We calculated the formation energy, volume per atom and minimum direct gap of 19 crystals of space group R3m with TPSS, using VASP 6.6.1, and collected the results in this table.

| crystal | formation energy (eV/atom) | volume per atom (Å³) | minimum direct gap (eV) |
|---|---|---|---|
| SiC3 | 0.3635 | 8.17 | 3.081 |
| HfSi4GeN8 | -0.8142 | 9.53 | 1.579 |
| ScAlO3 | -3.0879 | 10.14 | 3.199 |
| Sc2AlGaN4 | -1.3109 | 10.26 | 1.493 |
| InBN2 | 0.1920 | 10.68 | 0.653 |
| Sc2AlInN4 | -1.2083 | 11.08 | 1.665 |
| AlBiO3 | -2.1951 | 11.17 | 2.821 |
| TiSiC2 | -0.1806 | 11.80 | 1.376 |
| InAlN2 | -0.5647 | 13.13 | 0.672 |
| HfSiC2 | -0.1099 | 13.17 | 1.249 |
| IrHS2 | -0.2141 | 17.13 | 1.699 |
| YInN2 | -0.6815 | 17.21 | 0.712 |
| Tl3AsO3 | -0.8342 | 21.29 | 2.085 |
| SiGe3 | 0.0245 | 22.75 | 0.333 |
| Al2SbAs | -0.2680 | 26.49 | 0.631 |
| Tl3AsS3 | -0.3123 | 27.17 | 1.000 |
| MgCdTeS | -0.8264 | 29.31 | 0.958 |
| Tl3AsSe3 | -0.3267 | 29.54 | 0.571 |
| MgHgTeSe | -0.6434 | 31.72 | 0.373 |

MgHgTeSe comes out on top for volume per atom with 31.72 Å³, while SiC3 sits at the bottom with 8.17 Å³. In most cases, the crystals with a larger minimum direct gap show a smaller volume per atom. Tl3AsO3 and InBN2 go against the trend. With 2.085 eV against 0.653 eV, Tl3AsO3 has the larger minimum direct gap, yet its volume per atom of 21.29 Å³ is larger than the 10.68 Å³ of InBN2. The same happens with AlBiO3 and HfSi4GeN8: AlBiO3 has the larger minimum direct gap, 2.821 eV versus 1.579 eV, while its volume per atom is larger, 11.17 Å³ versus 9.53 Å³. The series Tl3AsO3 21.29 Å³, Tl3AsS3 27.17 Å³, Tl3AsSe3 29.54 Å³ swaps one element for the next one down its group, and each time the volume per atom goes up.